Calculations with AM05 in VASP supplied the mean nearest-neighbour distance, transverse speed of sound and longitudinal speed of sound shown here for 6 crystals of space group Pm-3m.

```
crystal	mean nearest-neighbour distance (Å)	transverse speed of sound (km/s)	longitudinal speed of sound (km/s)
BaB6	1.934	5.51	8.634
La3ZrO	2.712	2.17	3.994
CaB6	1.863	5.84	10.340
Ti4C3N	2.133	6.34	10.352
LaB6	1.846	5.28	8.636
La3SnO	2.703	2.31	4.174
```

Transverse speed of sound and longitudinal speed of sound tend to rise together here: where the transverse speed of sound is higher, the longitudinal speed of sound is usually higher too. Consider BaB6 and LaB6. Although the transverse speed of sound of BaB6 is higher (5.51 km/s against 5.28 km/s), its longitudinal speed of sound is lower: 8.634 km/s against 8.636 km/s. Of the entries, 3 contain lanthanum. Their mean transverse speed of sound is 3.25 km/s, against 5.90 km/s for the remainder.